The following table holds the lattice parameter a and density of 9 crystals with the rock-salt structure. Each value was obtained from a vdW-DF calculation in VASP 6.6.1.

| crystal | a (Å) | density (g/cm³) |
|---|---|---|
| ScS | 5.2941 | 3.45 |
| BaS | 6.5316 | 4.04 |
| NiO | 4.2835 | 6.32 |
| MoP | 5.0233 | 6.65 |
| PbS | 6.1089 | 6.97 |
| PbTe | 6.6958 | 7.41 |
| PbSe | 6.3301 | 7.49 |
| CdO | 4.8447 | 7.50 |
| HfC | 4.6914 | 12.25 |

No clear trend links the lattice parameter a to the density here. With a density of 7.49 g/cm³, PbSe is close to CdO at 7.50 g/cm³. Its lattice parameter a of 6.3301 Å, however, lies well apart from the 4.8447 Å of CdO. The series PbS 6.1089 Å, PbSe 6.3301 Å, PbTe 6.6958 Å replaces one element by its heavier homologues. Each replacement raises the lattice parameter a.